Below you will find 6 crystals of space group F-43m. Their density of states near the Fermi level, net spin moment per atom and degree of spin polarisation near the Fermi level were calculated with PW91, and SIESTA 5.4.2 was the program used. Before these calculations, the crystal structures had been relaxed with PBE. Strictly speaking, the mean atomic mass is not a result of these calculations but a value that follows from the formula.

| crystal | mean atomic mass (u) | DOS within 0.2 eV of the Fermi level (states/eV per atom) | net moment per atom (μB) | degree of spin polarisation (%) |
|---|---|---|---|---|
| BaSrMgReO6 | 53 | 0.4 | 0.10 | 77.2 |
| MnAlNiSn | 65 | 0.6 | 0.92 | 46.8 |
| MnGaNiSn | 76 | 0.4 | 0.98 | 16.0 |
| MnInNiSn | 87 | 0.4 | 1.00 | 30.6 |
| MnNiGeSn | 76 | 0.8 | 1.09 | 18.1 |
| TiCrCo4 | 56 | 1.3 | 1.34 | 24.9 |

One trend stands out: when the density of states near the Fermi level is higher, the net spin moment per atom is in most cases larger too. Not every pair follows it. Compare MnAlNiSn and MnInNiSn: the density of states near the Fermi level of MnAlNiSn is 0.6 states/eV per atom, that of MnInNiSn is 0.4 states/eV per atom, but for the net spin moment per atom we find 0.92 μB for MnAlNiSn and 1.00 μB for MnInNiSn, so the net spin moment per atom of MnAlNiSn is smaller. Among these crystals, TiCrCo4 has the largest net spin moment per atom (1.34 μB). The smallest value, 0.10 μB, is found for BaSrMgReO6.